The table that follows gathers 11 crystals of space group P-4m2 that contain oxygen together with their minimum direct gap and formation energy. The values are not measured but calculated, with PBE as implemented in CP2K 2026.2.

```
crystal    minimum direct gap (eV)  formation energy (eV/atom)
ZrHfO4                       4.389                     -3.4868
Hf3TiO8                      2.303                     -3.3850
Zr2HfTiO8                    2.289                     -3.2926
ZrTiO4                       2.377                     -3.1059
Hf3GeO8                      1.045                     -2.9446
Zr2HfSnO8                    2.326                     -2.9289
NbAlO4                       2.111                     -2.5924
HfPbO4                       0.657                     -2.1550
MgZnO2                       1.716                     -1.9546
MgZn5O6                      0.930                     -1.5868
Zn5CdO6                      0.342                     -1.3219
```

A larger minimum direct gap goes, in most cases, with a lower formation energy. I note an exception in ZrTiO4 and Hf3TiO8. Although ZrTiO4 has a larger minimum direct gap (2.377 eV) than Hf3TiO8 (2.303 eV), its formation energy of -3.1059 eV/atom is higher than the -3.3850 eV/atom found for Hf3TiO8. The highest formation energy in the table belongs to Zn5CdO6 and the lowest to ZrHfO4.